For 6 crystals with the antifluorite structure I computed the density of states near the Fermi level, elastic constant C44, elastic constant C11 and Young's modulus with WC in SIESTA 5.4.2. The table gives the results.

```
crystal,DOS within 0.2 eV of the Fermi level (states/eV per atom),C44 (GPa),C11 (GPa),Young's modulus (GPa)
Al2Au,0.30,49,149,107
Al2Pt,0.39,43,178,107
Zn2Ge,0.19,27,85,49
Ga2Au,0.31,23,92,43
Ga2Pt,0.40,21,139,54
Ti2Pt,1.02,18,189,64
```

Broadly, the elastic constant C11 rises with the density of states near the Fermi level across the table, though not in every case. An exception to this tendency: Ga2Au has a density of states near the Fermi level of 0.31 states/eV per atom, above the 0.30 states/eV per atom of Al2Au, but its elastic constant C11 (92 GPa) is lower than that of Al2Au (149 GPa). The density of states near the Fermi level ranges from 0.19 states/eV per atom for Zn2Ge to 1.02 states/eV per atom for Ti2Pt.